**Worked example: band gap and electron affinity of films with (110) faces**

Using VASP at the rev-vdW-DF2 level, we computed the band gap and electron affinity of 7 films with (110) faces. The table collects these results. Keep in mind that the geometries come from an r2SCAN relaxation carried out beforehand.

| crystal | crystal structure | film | band gap (eV) | electron affinity (eV) |
|---|---|---|---|---|
| BP(110) | zinc blende | 20.8 Å | 0.4 | 5.283 |
| InAgSe2(110) | I-42d | 8.6 Å | 1.0 | 4.768 |
| ThCl4(110) | I4_1/amd | 17.9 Å | 3.6 | 4.669 |
| Zn3SO2(110) | Cmc2_1 | 5.1 Å | 1.9 | 4.485 |
| MgGeP2(110) | I-42d | 4.1 Å | 1.4 | 4.384 |
| AgGaS2(110) | I-42d | 6.0 Å | 1.9 | 4.219 |
| InSb(110) | zinc blende | 9.2 Å | 0.6 | 4.063 |

The band gap is largest for ThCl4(110), at 3.6 eV, and smallest for BP(110), at 0.4 eV. Sorting the crystals by electron affinity does not bring any order into the band gap.